**Results for crystals that contain zirconium: volume per atom, formation energy and density**

Below you find the volume per atom, formation energy and density for 17 crystals that contain zirconium. The numbers are calculated values. We used PET-OMat-S in UPET. The mean atomic mass is not a calculated result. It follows from the formula.

```
crystal,mean atomic mass (u),volume per atom (Å³),formation energy (eV/atom),density (g/cm³)
ZrSiGe3SnN8 (Pm),40.6,13.740,-0.3429,4.90
ZrP2 (Pnma),51.1,16.815,-0.9825,5.04
ZrHfTi2Si8 (Amm2),49.2,15.508,-0.5716,5.27
ZrTi3N4 (C2/m),36.4,10.300,-1.7537,5.86
ZrTiV2N4 (Pmm2),37.1,9.959,-1.3552,6.19
ZrHfSnSe6 (P3m1),95.8,25.486,-0.7320,6.24
ZrTi3NbN5 (I4mm),39.8,10.493,-1.5805,6.29
ZrTiN2 (P3m1),41.8,10.886,-1.7538,6.37
ZrC (rock salt),51.6,13.057,-0.9163,6.56
BaLu2Zr (P-6m2),144.6,32.112,0.2454,7.48
ZrHfZn6 (I4mm),82.7,16.643,-0.1843,8.26
ZrTa3Si4 (Pmm2),93.3,16.683,-0.3111,9.29
ZrHf2IrSi4 (Pm),94.1,16.410,-0.6534,9.52
ZrWSi (P-62m),101.0,16.909,-0.5558,9.92
ZrHfN2 (P2/m),74.4,11.901,-1.8210,10.39
ZrHf4C5 (I4/mmm),86.5,12.633,-0.9861,11.37
ZrTiRe4 (P6_3mc),147.3,17.008,-0.2989,14.38
```

In most cases a higher mean atomic mass goes with a larger volume per atom. The tendency does not always hold. For ZrHf4C5 the mean atomic mass is 86.5 u, for ZrP2 it is 51.1 u. The volume per atom of ZrHf4C5 is 12.633 Å³, which is smaller than the 16.815 Å³ of ZrP2. The mean atomic mass of BaLu2Zr is 144.6 u, that of ZrTiRe4 is 147.3 u. These are close. Yet the volume per atom is 32.112 Å³ for BaLu2Zr and 17.008 Å³ for ZrTiRe4.